# Computed Young's modulus and elastic constant C13 for crystals of four elements

Using MACE-MPA-0 in MACE, we computed the Young's modulus and elastic constant C13 of 13 crystals of four elements. The table summarizes what came out.

| crystal | Young's modulus (GPa) | C13 (GPa) |
|---|---|---|
| SrMgCuAs2 (P3m1) | 66 | 32.5 |
| Mn6PtRuN2 (P4/mmm) | 252 | 90.1 |
| YGaIn2N4 (I4/mmm) | 217 | 126.1 |
| Hf2NbC2N (P3m1) | 433 | 168.1 |
| YTiAl2O6 (P4/mmm) | 271 | 117.8 |
| SrPd2AsP (I4mm) | 79 | 72.9 |
| Li2PbSb2O7 (I4/mmm) | 170 | 69.6 |
| TaWSiC (R3m) | 150 | 129.5 |
| Al2InAsP2 (P3m1) | 86 | 44.2 |
| Ba2Zr3SnO9 (P4/mmm) | 149 | 87.8 |
| TiNb2SiC4 (P3m1) | 124 | 123.8 |
| Ga8As4P3N (R3m) | 94 | 41.8 |
| ZrZnB2O6 (R-3) | 159 | 80.5 |

Of the crystals listed, Hf2NbC2N has the highest elastic constant C13 (168.1 GPa) and SrMgCuAs2 has the lowest elastic constant C13 (32.5 GPa). Sorting by elastic constant C13 and by Young's modulus gives broadly similar orders, since crystals with a higher elastic constant C13 tend to have a higher Young's modulus. A counterexample: TaWSiC (elastic constant C13 129.5 GPa, Young's modulus 150 GPa) and Mn6PtRuN2 (elastic constant C13 90.1 GPa, Young's modulus 252 GPa). The elastic constant C13 of TaWSiC is higher, yet its Young's modulus is lower. Group the rows into the 3 crystals that contain carbon and the rest. The first group has a mean elastic constant C13 of 140.5 GPa, the second a mean of 76.3 GPa.